# Elastic constant C12 and volume per atom across crystals that contain oxygen

Here are 8 crystals that contain oxygen, each with its elastic constant C12 and volume per atom. The numbers come from calculations with PET-OMat-S, run in UPET.

<table>
<tr><th>crystal</th><th>C12 (GPa)</th><th>volume per atom (Å³)</th></tr>
<tr><td>LaTi2BiO6 (P4/mmm)</td><td>123.8</td><td>12.55</td></tr>
<tr><td>SrCaRu2O6 (Fm-3m)</td><td>110.1</td><td>12.26</td></tr>
<tr><td>HfCdSeO2 (P4/mmm)</td><td>76.8</td><td>18.33</td></tr>
<tr><td>GaNiO3 (R-3)</td><td>160.9</td><td>9.92</td></tr>
<tr><td>Sr2LaFeO6 (R-3)</td><td>101.6</td><td>14.39</td></tr>
<tr><td>MgCu3O4 (P3m1)</td><td>116.0</td><td>11.78</td></tr>
<tr><td>ZrNbO4 (P-4m2)</td><td>195.0</td><td>11.28</td></tr>
<tr><td>Sr2CoIrO6 (I4/m)</td><td>61.1</td><td>12.63</td></tr>
</table>

Of all the crystals here, HfCdSeO2 has the largest volume per atom, at 18.33 Å³. GaNiO3 has the smallest, at 9.92 Å³. As a rule, the volume per atom is smaller where the elastic constant C12 is higher. Compare LaTi2BiO6 with SrCaRu2O6. The elastic constant C12 is 123.8 GPa for LaTi2BiO6 and 110.1 GPa for SrCaRu2O6. The volume per atom is 12.55 Å³ for LaTi2BiO6 and 12.26 Å³ for SrCaRu2O6. So LaTi2BiO6 has the higher elastic constant C12 but the larger volume per atom.